Calculated volume per atom and density of crystals that contain niobium

Calculations with PBEsol, carried out in VASP, provided the volume per atom and density of the 9 crystals that contain niobium given in the table. Unlike the other columns, the mean atomic mass is not obtained from the calculations but from the formula of each crystal.

```
crystal	structure	mean atomic mass (u)	volume per atom (Å³)	density (g/cm³)
TaNb2VO10	P4mm	41.26	17.85	3.8
Ba2NbSbSe6	P-3m1	96.32	28.79	5.6
TaNb2BiO10	P-4	52.55	13.88	6.3
NbC	P3m1	52.46	13.67	6.4
Nb4C5	I4/m	47.96	11.85	6.7
ZrNb2N3	P4/mmm	53.18	10.92	8.1
Nb8CN7	C2/m	53.33	10.47	8.5
NbCo2	CdI2 type	70.26	12.91	9.0
HfTiNbWN4	P2/m	69.89	10.29	11.3
```

The highest density in the table is found for HfTiNbWN4, at 11.3 g/cm³, and the lowest for TaNb2VO10, at 3.8 g/cm³. The volumes per atom and densities in the table are broadly anticorrelated: crystals with a larger volume per atom mostly show a lower density. An exception to this trend is NbCo2: its volume per atom is larger than that of ZrNb2N3 (12.91 Å³ vs 10.92 Å³), yet its density is higher (9.0 g/cm³ vs 8.1 g/cm³). Although NbCo2 has the larger volume per atom, it is the denser of the two, because its atoms are heavier on average (70.26 u against 53.18 u for ZrNb2N3). A mean density of 9.3 g/cm³ is obtained for the 3 crystals that contain nitrogen, compared with 6.3 g/cm³ for the rest.